# Crystals of space group Cm that contain tin and their volume per atom and density

For 15 crystals of space group Cm that contain tin we calculated the volume per atom and density with PBEsol in GPAW, and the table collects those values. Keep in mind that the mean atomic mass comes from the formula, not from the calculations.

```json
[
  {"crystal": "CdHgSn2Te4", "mean atomic mass (u)": 132.60, "volume per atom (Å³)": 30.84, "density (g/cm³)": 7.1},
  {"crystal": "WSiSn", "mean atomic mass (u)": 110.21, "volume per atom (Å³)": 16.31, "density (g/cm³)": 11.2},
  {"crystal": "Ge3Sn3Te3Se2S", "mean atomic mass (u)": 95.57, "volume per atom (Å³)": 25.83, "density (g/cm³)": 6.1},
  {"crystal": "SiGe4Sn3", "mean atomic mass (u)": 84.34, "volume per atom (Å³)": 26.76, "density (g/cm³)": 5.2},
  {"crystal": "Ge3Sn", "mean atomic mass (u)": 84.15, "volume per atom (Å³)": 25.65, "density (g/cm³)": 5.4},
  {"crystal": "Si2Sn3", "mean atomic mass (u)": 82.46, "volume per atom (Å³)": 28.40, "density (g/cm³)": 4.8},
  {"crystal": "Si2SnPbAs2P2", "mean atomic mass (u)": 74.23, "volume per atom (Å³)": 19.47, "density (g/cm³)": 6.3},
  {"crystal": "SiGe2Sn", "mean atomic mass (u)": 73.01, "volume per atom (Å³)": 24.72, "density (g/cm³)": 4.9},
  {"crystal": "Ge3Sn2Se2S3", "mean atomic mass (u)": 70.94, "volume per atom (Å³)": 22.47, "density (g/cm³)": 5.2},
  {"crystal": "Si3GeSn2", "mean atomic mass (u)": 65.72, "volume per atom (Å³)": 24.80, "density (g/cm³)": 4.4},
  {"crystal": "Si2Ge2Sn", "mean atomic mass (u)": 64.03, "volume per atom (Å³)": 23.74, "density (g/cm³)": 4.5},
  {"crystal": "Si3Ge3SnC", "mean atomic mass (u)": 54.11, "volume per atom (Å³)": 19.43, "density (g/cm³)": 4.6},
  {"crystal": "Si6GeSn3C2", "mean atomic mass (u)": 51.77, "volume per atom (Å³)": 18.46, "density (g/cm³)": 4.7},
  {"crystal": "Si5GeSnC3", "mean atomic mass (u)": 36.78, "volume per atom (Å³)": 14.76, "density (g/cm³)": 4.1},
  {"crystal": "SnC7", "mean atomic mass (u)": 25.35, "volume per atom (Å³)": 10.28, "density (g/cm³)": 4.1}
]
```

For the density, the 10 crystals that contain germanium give a mean of 4.9 g/cm³, and all the others a mean of 6.7 g/cm³. A crystal with a higher mean atomic mass here usually also has a higher density, though it isn't a strict rule. Against the trend, SiGe4Sn3 has a higher mean atomic mass than Si2SnPbAs2P2, 84.34 u against 74.23 u, and a density that is lower, 5.2 g/cm³ against 6.3 g/cm³. Although the atoms of SiGe4Sn3 are heavier, it is the less dense of the two. The reason is that they take up more room: 26.76 Å³ per atom against 19.47 Å³ for Si2SnPbAs2P2, and density is mean atomic mass divided by volume per atom. We can write down one more exception with Si3GeSn2 and Si6GeSn3C2. The mean atomic mass is higher for Si3GeSn2, 65.72 u compared with 51.77 u for Si6GeSn3C2. For density, though, the value of Si3GeSn2, 4.4 g/cm³, is lower than the value of Si6GeSn3C2, 4.7 g/cm³. Why is Si3GeSn2 less dense than Si6GeSn3C2 when its atoms are heavier? Because each atom occupies 24.80 Å³, against 18.46 Å³ for Si6GeSn3C2. Density is mass over volume, so the extra space more than makes up for the extra mass.